**Calculated density, elastic constant C12 and mean nearest-neighbour distance for crystals of space group R-3m**

We calculated the density, elastic constant C12 and mean nearest-neighbour distance of 7 crystals of space group R-3m with CHGNet 0.3.0, using the chgnet package. The results are shown in the table below. The mean atomic mass is given for reference. It follows from the formula and is not something the calculations produce.

<table>
<tr><th>crystal</th><th>density (g/cm³)</th><th>mean atomic mass (u)</th><th>C12 (GPa)</th><th>mean nearest-neighbour distance (Å)</th></tr>
<tr><td>Li4Co3RuO8</td><td>5.225</td><td>27.10</td><td>87</td><td>2.008</td></tr>
<tr><td>HfVO4</td><td>8.073</td><td>48.90</td><td>214</td><td>2.077</td></tr>
<tr><td>Co3CuPd4O8</td><td>7.532</td><td>49.63</td><td>120</td><td>1.947</td></tr>
<tr><td>GaP</td><td>3.982</td><td>50.35</td><td>49</td><td>2.360</td></tr>
<tr><td>RbKPt2O3</td><td>4.443</td><td>80.39</td><td>42</td><td>2.295</td></tr>
<tr><td>GaSb</td><td>5.271</td><td>95.74</td><td>37</td><td>2.597</td></tr>
<tr><td>Lu2C</td><td>9.459</td><td>120.65</td><td>40</td><td>2.409</td></tr>
</table>

Of all the crystals in the table, HfVO4 has the highest elastic constant C12, at 214 GPa, and GaSb has the lowest elastic constant C12, at 37 GPa. In this table, a higher elastic constant C12 mostly comes with a lower mean atomic mass. We should read this as a tendency, since not every pair of crystals follows it. We can see an exception when we compare HfVO4 with Li4Co3RuO8. HfVO4 has the higher elastic constant C12 (214 GPa against 87 GPa), and yet its mean atomic mass of 48.90 u is higher than the 27.10 u of Li4Co3RuO8. The 4 crystals that contain oxygen have a mean elastic constant C12 of 116 GPa, while the rest have a mean of 42 GPa.